Films with (110) faces: minimum direct gap and electron affinity

The data set covers 12 films with (110) faces. For each crystal it gives minimum direct gap and electron affinity, calculated with rSCAN using VASP 6.6.1. The structures used here come from an earlier relaxation with PBE.

```
crystal        crystal structure                    film  minimum direct gap (eV)  electron affinity (eV)
LiBO2(110)                 I-42d                   6.0 Å                      6.4                   0.745
Na2BrF(110)               P4/mmm                   5.6 Å                      5.5                   1.846
RbNaHI(110)                 P4mm                  12.3 Å                      3.7                   1.369
BeSiN2(110)                I-42d                   8.6 Å                      3.3                   3.361
AgGaS2(110)                I-42d                   4.1 Å                      3.0                   3.868
MgTe(110)            zinc blende                  11.5 Å                      3.0                   3.287
In2Si2O7(110)               C2/m                  15.7 Å                      2.9                   4.917
Na2Se(110)          antifluorite                  19.4 Å                      2.5                   2.510
Al5As3P2(110)                  –  10 Å, P at the surface                      1.5                   4.603
TiSnS4(110)                 Imma                  10.2 Å                      1.1                   5.526
Ba2Te3(110)               I4_1md                   7.0 Å                      0.9                   3.448
GaSb(110)            zinc blende                  13.2 Å                      0.8                   4.157
```

The minimum direct gap ranges from 0.8 eV for GaSb(110) to 6.4 eV for LiBO2(110). Where the electron affinity is larger, the minimum direct gap is usually smaller. In2Si2O7(110) and Ba2Te3(110) run against this tendency. The electron affinity of In2Si2O7(110) is larger, at 4.917 eV against 3.448 eV. Yet its minimum direct gap is larger, at 2.9 eV against 0.9 eV.